This table collects the elastic constant C13 and volume per atom of 8 crystals that contain lead. The values come from CHGNet 0.3.0 calculations carried out in the chgnet package.

```
crystal        structure  C13 (GPa)  volume per atom (Å³)
TiRu2PbO6             R3      121.5                 12.09
MgMoPb2O6           I4/m       87.5                 13.15
ZrFe2PbO6             R3       72.7                 12.61
Ba2PbO4           I4/mmm       65.2                 18.46
Mg3WPb3Sb2O14       P321       49.4                 15.68
WSi3Pb3O12            R3       38.1                 17.15
Pb3Te2Se           P-3m1       28.6                 33.67
Sr2MnPbO6          P-3m1       22.0                 15.32
```

The highest elastic constant C13 in the table belongs to TiRu2PbO6 (121.5 GPa), the lowest to Sr2MnPbO6 (22.0 GPa). Crystals with a higher elastic constant C13 tend to have a smaller volume per atom. Ba2PbO4 and Sr2MnPbO6 depart from this. Ba2PbO4 has the higher elastic constant C13 (65.2 GPa against 22.0 GPa), yet its volume per atom is larger (18.46 Å³ against 15.32 Å³).

Calculations of this kind do not show whether all of these crystals can be made. Some exist only on paper.